This table lists the mean nearest-neighbour distance and density of states near the Fermi level of 6 crystals of the CsCl type, which I calculated with MS1 in VASP. The column with the mean atomic mass comes from the formulas, not from the calculations.

```
crystal  mean atomic mass (u)  mean nearest-neighbour distance (Å)  DOS within 0.2 eV of the Fermi level (states/eV per atom)
CdPd                    109.4                                2.800                                                        0.4
GaPd                     88.1                                2.654                                                        0.3
AlPd                     66.7                                2.638                                                        0.3
CuPd                     85.0                                2.565                                                        1.0
MnCo                     56.9                                2.455                                                        0.7
CoNi                     58.8                                2.430                                                        0.9
```

On the whole, a higher mean atomic mass goes with a larger mean nearest-neighbour distance in this table. CuPd has a higher mean atomic mass than AlPd (85.0 u against 66.7 u), yet its mean nearest-neighbour distance is smaller (2.565 Å against 2.638 Å). I find the largest mean nearest-neighbour distance for CdPd (2.800 Å) and the smallest mean nearest-neighbour distance for CoNi (2.430 Å).